The following table reports calculated Debye temperature and band gap for 9 crystals that contain tin. The calculations were made with r2SCAN+rVV10, and the unnamed code was used throughout.

```json
[
  {"crystal": "HfAl2SnO6", "structure": "P4/mmm", "elastic Debye temperature (K)": 653.2, "band gap (eV)": 1.843},
  {"crystal": "Ca2SnO4", "structure": "Pbam", "elastic Debye temperature (K)": 547.8, "band gap (eV)": 3.507},
  {"crystal": "Ca4SnPbO8", "structure": "P2/m", "elastic Debye temperature (K)": 486.0, "band gap (eV)": 2.513},
  {"crystal": "HfGeSn2O8", "structure": "Pm", "elastic Debye temperature (K)": 380.1, "band gap (eV)": 2.362},
  {"crystal": "ZrTiSnPbO6", "structure": "R3m", "elastic Debye temperature (K)": 368.5, "band gap (eV)": 2.289},
  {"crystal": "Lu3ScAu4Sn4", "structure": "P-43m", "elastic Debye temperature (K)": 250.6, "band gap (eV)": 0.153},
  {"crystal": "Ge7SnTe4", "structure": "Cm", "elastic Debye temperature (K)": 207.7, "band gap (eV)": 0.000},
  {"crystal": "SnPb3Te4", "structure": "Pm-3m", "elastic Debye temperature (K)": 195.2, "band gap (eV)": 0.207},
  {"crystal": "Sn3TeSeS", "structure": "P3m1", "elastic Debye temperature (K)": 190.0, "band gap (eV)": 0.365}
]
```

Of the crystals in the table, HfAl2SnO6 has the highest Debye temperature, at 653.2 K, and Sn3TeSeS the lowest, at 190.0 K. The band gap generally increases with the Debye temperature. Where the Debye temperature is higher, the band gap is for the most part larger too.

Compare HfAl2SnO6 and Ca4SnPbO8: the Debye temperature is higher for HfAl2SnO6 (653.2 K against 486.0 K), whereas the band gap of HfAl2SnO6 is smaller (1.843 eV against 2.513 eV). This does not follow the tendency. A mean Debye temperature of 487.1 K is found for the 5 crystals that contain oxygen, and one of 210.9 K for all other crystals in the table.

Some of these crystals exist only on paper, and calculations of this type do not indicate whether all of them can be produced.